**Crystals of space group Fm-3m that contain bromine: Young's modulus and longitudinal speed of sound**

The following table gives Young's modulus and longitudinal speed of sound for 9 crystals of space group Fm-3m that contain bromine, as calculated by UPET at the PET-OMAD-S level. Unlike the other columns, mean atomic mass does not come from the calculations but from the formula.

```
crystal     Young's modulus (GPa)  longitudinal speed of sound (km/s)  mean atomic mass (u)
Rb2InAgBr6                   27.8                                 3.0                  87.3
Cs2InAgBr6                   27.2                                 2.9                  96.8
Cs2AgAsBr6                   26.9                                 2.9                  92.8
K2InAgBr6                    25.7                                 3.2                  78.0
Na6CdBr8                     25.5                                 2.9                  59.3
Cs2AgBiBr6                   24.8                                 2.7                 106.2
K2SeBr6                      17.8                                 2.5                  70.7
Rb2SeBr6                     17.7                                 2.3                  81.0
Cs2SeBr6                     16.7                                 2.0                  91.6
```

- The highest longitudinal speed of sound in the table is that of K2InAgBr6 (3.2 km/s), the lowest that of Cs2SeBr6 (2.0 km/s).
- In most cases, the higher the Young's modulus, the higher the longitudinal speed of sound.
- One exception: Young's modulus is 27.2 GPa for Cs2InAgBr6 and 25.7 GPa for K2InAgBr6, while longitudinal speed of sound is 2.9 km/s for Cs2InAgBr6 and 3.2 km/s for K2InAgBr6, so the longitudinal speed of sound of Cs2InAgBr6 is lower despite its higher Young's modulus.
- For the 3 entries that contain selenium, the mean longitudinal speed of sound is 2.3 km/s. It is 2.9 km/s for all other entries.
- Longitudinal speed of sound decreases at every step down the group in the series K2InAgBr6 3.2 km/s, Rb2InAgBr6 3.0 km/s, Cs2InAgBr6 2.9 km/s.